**Effective hole mass and minimum direct gap of crystals that contain tungsten**

Calculations with PBE in GPAW 26.7.0 were carried out for 6 crystals that contain tungsten, and the resulting effective hole mass and minimum direct gap are tabulated below. All structures had been relaxed with rev-vdW-DF2 before the values were calculated.

| crystal | structure | hole mass (mₑ) | minimum direct gap (eV) |
|---|---|---|---|
| WMo3S8 | Pmm2 | 0.76 | 1.45 |
| WMo3Te5S3 | Pm | 2.12 | 0.95 |
| WMoTe4 | Cc | 1.45 | 0.90 |
| W2Mo2TeSe7 | P3m1 | 1.47 | 0.86 |
| W2Mo2Te7Se | P3m1 | 1.31 | 0.65 |
| WMo3Te5Se3 | P3m1 | 1.04 | 0.59 |

No clear relation between the effective hole mass and the minimum direct gap is seen in this table. The largest effective hole mass in the table is found for WMo3Te5S3 (2.12 mₑ), the smallest for WMo3S8 (0.76 mₑ).